The following table contains the volume per atom and lattice parameter b of 7 crystals of space group P2/m that contain nitrogen. These values were obtained by calculation with r2SCAN, run in VASP.

| crystal | volume per atom (Å³) | b (Å) |
|---|---|---|
| NbRuN2 | 10.258 | 3.1953 |
| Zr2CrMo5N8 | 10.313 | 2.9152 |
| ZrNb2N3 | 11.158 | 3.1591 |
| ZrHf5N6 | 11.583 | 3.1936 |
| YSc2AlN4 | 11.617 | 3.1983 |
| CaZn2N2 | 13.497 | 3.3050 |
| Zr2HfN2 | 14.293 | 3.2456 |

On the whole, where the lattice parameter b was larger, the volume per atom was larger too. One exception was NbRuN2, whose lattice parameter b of 3.1953 Å was larger than the 3.1591 Å of ZrNb2N3, while its volume per atom, 10.258 Å³, was smaller than that of ZrNb2N3, 11.158 Å³. No crystal in the table exceeded CaZn2N2 in lattice parameter b (3.3050 Å), and none fell below Zr2CrMo5N8 (2.9152 Å).